I ran PET-MAD-S 1.6+D3(BJ) calculations in UPET 0.3.1 on 16 crystals of three elements, and the table below collects their density and volume per atom. The mean atomic mass needs no calculation. It is fixed by the formula.

| crystal | density (g/cm³) | mean atomic mass (u) | volume per atom (Å³) |
|---|---|---|---|
| Rb4SeS (P4/mmm) | 3.134 | 75.48 | 40.0 |
| Cd3Te2Se (Imm2) | 5.734 | 111.90 | 32.4 |
| Na2TeBr6 (Fm-3m) | 3.776 | 72.56 | 31.9 |
| Bi2TeSe2 (R-3m) | 7.610 | 140.70 | 30.7 |
| ScTaCl8 (P2) | 3.241 | 50.95 | 26.1 |
| SbAsS3 (Pmn2_1) | 4.128 | 58.57 | 23.6 |
| Ga3InS4 (P3m1) | 4.172 | 56.53 | 22.5 |
| Ga2AsP (R3m) | 4.814 | 61.34 | 21.2 |
| TaIrS4 (Pmn2_1) | 7.137 | 83.57 | 19.4 |
| Zn3SeS2 (C222) | 5.119 | 56.54 | 18.3 |
| Li2BrCl (R-3m) | 2.971 | 32.31 | 18.1 |
| ZnSnO2 (Pmm2) | 5.511 | 54.02 | 16.3 |
| LaYN2 (C2/m) | 6.549 | 63.96 | 16.2 |
| LuSc3N4 (P-43m) | 5.151 | 45.73 | 14.7 |
| NaAsF4 (R-3m) | 3.867 | 28.98 | 12.4 |
| AlB5N6 (Amm2) | 2.211 | 13.76 | 10.3 |

Of all entries, Rb4SeS shows the largest volume per atom, 40.0 Å³. At the other end is AlB5N6, with 10.3 Å³. I see a tendency for a higher mean atomic mass to go with a larger volume per atom. It is not without exceptions.

Compare LaYN2 with ScTaCl8: LaYN2 has the higher mean atomic mass (63.96 u versus 50.95 u), but a volume per atom (16.2 Å³) that is smaller than that of ScTaCl8 (26.1 Å³). Mean volume per atom: 31.7 Å³ for the 3 crystals that contain tellurium, 19.9 Å³ for all others.